**Crystals that contain gold: densities**

For 15 crystals that contain gold, densities were calculated with vdW-DF-C09 using SIESTA 5.4.2. The results are given below. The column for mean atomic mass is derived from the composition alone.

| crystal | mean atomic mass (u) | density (g/cm³) |
|---|---|---|
| AuO2F6 (P-1) | 38.1 | 5.051 |
| KLi2AuO2 (I4mm) | 47.0 | 5.420 |
| Ag2AuCl3 (Cmcm) | 86.5 | 6.786 |
| AlAuTeSe (Pmm2) | 107.6 | 7.366 |
| Ag2AuBr3 (Cmcm) | 108.7 | 7.625 |
| InAg7AuSn (Pm) | 118.6 | 10.788 |
| In8AuPd (C222) | 122.2 | 8.415 |
| Au3AsSe4 (I-42m) | 122.7 | 7.692 |
| Cu3Au3Sn2 (Pmm2) | 127.4 | 12.724 |
| ZnNiAu2 (P4/mmm) | 129.5 | 14.752 |
| AuSn4 (Ccce) | 134.4 | 8.711 |
| AuBr (P4_2/ncm) | 138.4 | 8.722 |
| Ag9Au5 (P3m1) | 139.7 | 13.607 |
| YInAu2 (Heusler) | 149.4 | 12.087 |
| AuI (P4_2/ncm) | 161.9 | 8.834 |

Crystals with a higher mean atomic mass mostly have a higher density as well. The tendency does not hold for AuI compared with ZnNiAu2. Although the mean atomic mass of AuI is higher (161.9 u against 129.5 u), its density, 8.834 g/cm³, is lower than the 14.752 g/cm³ of ZnNiAu2. Although the atoms of AuI are heavier on average than those of ZnNiAu2, AuI has the lower density. Its atoms take up more room, 30.44 Å³ compared with 14.58 Å³, and this outweighs the higher mass. A close match in mean atomic mass between AuBr and Ag9Au5 (138.4 u, 139.7 u) is accompanied by a clear difference in density (8.722 g/cm³, 13.607 g/cm³). The highest density in the table belongs to ZnNiAu2 (14.752 g/cm³), the lowest to AuO2F6 (5.051 g/cm³).